### Table of longitudinal speed of sound, Poisson's ratio and formation energy for crystals that contain scandium

This table holds 10 crystals that contain scandium. Each row gives the longitudinal speed of sound, Poisson's ratio and formation energy, calculated with SevenNet-l3i5 in SevenNet 0.13.0.

```
crystal            longitudinal speed of sound (km/s)  Poisson's ratio  formation energy (eV/atom)
ScN (rock salt)                                 9.521           0.2145                       −1.96
Sc5Al2N7 (C2/m)                                 9.606           0.2346                       −1.68
ScInN2 (Pmm2)                                   6.933           0.2816                       −0.81
Sc2Sn2O7 (Fd-3m)                                7.126           0.2921                       −2.39
Gd4Lu3ScO12 (P-1)                               5.348           0.2999                       −3.53
ScInSi2O7 (C2)                                  7.638           0.3164                       −2.70
Sc3AlCd2O8 (R-3m)                               6.711           0.3286                       −2.71
Sc3AlCu2O8 (R-3m)                               6.574           0.3477                       −2.45
LaScAlBiO6 (R3)                                 5.580           0.3522                       −2.62
Sc2NiGeN4 (P-6m2)                               5.952           0.4159                       −0.59
```

The Poisson's ratio ranges from 0.2145 for ScN to 0.4159 for Sc2NiGeN4. The table shows a trend. The Poisson's ratio is usually lower in crystals whose longitudinal speed of sound is higher.

An exception is Sc3AlCu2O8 against Gd4Lu3ScO12. Its longitudinal speed of sound is higher (6.574 km/s against 5.348 km/s), yet its Poisson's ratio is higher (0.3477 against 0.2999). We see the same break with ScInSi2O7 and ScInN2. For ScInSi2O7, the longitudinal speed of sound is 7.638 km/s and the Poisson's ratio is 0.3164. For ScInN2, the longitudinal speed of sound is 6.933 km/s and the Poisson's ratio is 0.2816. So ScInSi2O7 has the higher longitudinal speed of sound, yet its Poisson's ratio is higher.